### Calculated c/a ratio, density and lattice parameter a of crystals of space group P-62m

Calculations with PBEsol in the unnamed plane-wave code provide the c/a ratio, density and lattice parameter a of 6 crystals of space group P-62m, which are set out in the table below. The column of mean atomic masses stands apart from the rest, as these values follow from the formula rather than from the calculations.

```
crystal  mean atomic mass (u)    c/a  density (g/cm³)  a (Å)
SrGeO3                  41.65  0.828             4.39   6.91
Ni2P                    49.45  0.572             7.63   5.80
Co2P                    49.61  0.594             7.97   5.66
NiMoP                   61.87  0.640             8.58   5.79
ZrRuAs                  89.07  0.594             9.21   6.55
Pd2Ge                   95.16  0.511            10.74   6.69
```

Of all the crystals listed, SrGeO3 shows the largest lattice parameter a (6.91 Å), while the smallest lattice parameter a belongs to Co2P (5.66 Å). The c/a ratio offers little guidance as to the lattice parameter a here, since the two show no clear connection across the table.